For 19 crystals that contain germanium, we calculated volume per atom and maximum atomic spin moment with PBE as implemented in VASP 6.6.1, and the results are collected below. The formula alone gives the mean atomic mass, so that column does not depend on the calculations.

<table>
<tr><th>crystal</th><th>volume per atom (Å³)</th><th>max. spin moment of an atom (μB)</th><th>mean atomic mass (u)</th></tr>
<tr><td>Zr6Mn8Ni8Ge7 (Fm-3m)</td><td>13.87</td><td>0.72</td><td>67.8</td></tr>
<tr><td>La2NiGe3 (P6/mmm)</td><td>22.34</td><td>0.00</td><td>92.4</td></tr>
<tr><td>Mn2Ni2Au2Ge7 (C2/m)</td><td>16.52</td><td>2.46</td><td>86.9</td></tr>
<tr><td>Ta3Co3SiGe2 (P2_1/m)</td><td>13.90</td><td>0.00</td><td>99.2</td></tr>
<tr><td>V9GaSiGe (Pmm2)</td><td>13.42</td><td>0.14</td><td>52.4</td></tr>
<tr><td>Cr2Ge3As4 (P6_3/mmc)</td><td>18.93</td><td>2.85</td><td>69.1</td></tr>
<tr><td>Sc5Ni4Si4Ge2 (Immm)</td><td>15.73</td><td>0.00</td><td>47.8</td></tr>
<tr><td>Zr4Fe4Ge7 (I4/mmm)</td><td>15.60</td><td>1.44</td><td>73.1</td></tr>
<tr><td>Ca2Mn2SiGe3 (Immm)</td><td>19.67</td><td>2.91</td><td>54.5</td></tr>
<tr><td>MnCrGe (Ima2)</td><td>13.49</td><td>2.72</td><td>59.9</td></tr>
<tr><td>Sr2MnAuGe2 (Pnma)</td><td>23.48</td><td>3.47</td><td>95.4</td></tr>
<tr><td>TiFeGe (Ima2)</td><td>13.76</td><td>1.31</td><td>58.8</td></tr>
<tr><td>Lu4Co6RuGe6 (Im-3m)</td><td>15.29</td><td>0.00</td><td>93.5</td></tr>
<tr><td>Fe2Rh3Ge3 (Pbam)</td><td>13.71</td><td>1.82</td><td>79.8</td></tr>
<tr><td>YFe4Ge2Sn4 (I-42m)</td><td>17.99</td><td>0.75</td><td>84.8</td></tr>
<tr><td>Hf3Ni4Ge4 (Immm)</td><td>14.96</td><td>0.00</td><td>96.4</td></tr>
<tr><td>Y3Ni4Ge4 (Immm)</td><td>16.89</td><td>0.00</td><td>72.0</td></tr>
<tr><td>Co2Pt4Ge3 (Amm2)</td><td>14.60</td><td>0.79</td><td>124.0</td></tr>
<tr><td>ScNiGe (Pnma)</td><td>15.66</td><td>0.00</td><td>58.8</td></tr>
</table>

With volumes per atom of 15.73 Å³ and 15.60 Å³, Sc5Ni4Si4Ge2 and Zr4Fe4Ge7 are almost alike in this respect, yet their maximum atomic spin moments differ clearly (0.00 μB and 1.44 μB). In this table, the volume per atom and the maximum atomic spin moment show no clear relation to each other. Among the crystals that contain manganese, 5 in number, the mean maximum atomic spin moment is 2.46 μB. For the other crystals it is 0.65 μB.